### Transverse speed of sound, shear modulus and mean nearest-neighbour distance of crystals of space group P-6m2

Unnamed-code calculations with PBEsol give the transverse speed of sound, shear modulus and mean nearest-neighbour distance listed here for 14 crystals of space group P-6m2.

```
crystal,transverse speed of sound (km/s),shear modulus (GPa),mean nearest-neighbour distance (Å)
SrCa7,2.305,9.7,3.87
Al3Cd,2.301,24.2,2.85
Co2SeS,2.158,34.3,2.33
Ni2SnBi,2.216,51.2,2.56
AlCu6Rh,2.572,58.6,2.55
TiAl2Cu,3.971,73.8,2.63
TaNi6Si4,3.192,85.2,2.28
Zr4AlSiN2,4.043,97.5,2.41
TaRh6Mo,3.420,155.1,2.68
TiNb2CN2,4.825,167.9,2.19
HfNb3N4,4.464,199.2,2.20
TiMo2CN2,5.495,238.3,2.15
Ta2NbN3,4.383,248.3,2.21
Ta3V2N5,4.576,253.7,2.14
```

Transverse speed of sound ranges from 2.158 km/s for Co2SeS to 5.495 km/s for TiMo2CN2. Crystals with a higher shear modulus mostly have a higher transverse speed of sound as well. Compare Ta2NbN3 and TiNb2CN2: the shear modulus is higher for Ta2NbN3 (248.3 GPa, against 167.9 GPa), but the transverse speed of sound is lower (4.383 km/s, against 4.825 km/s).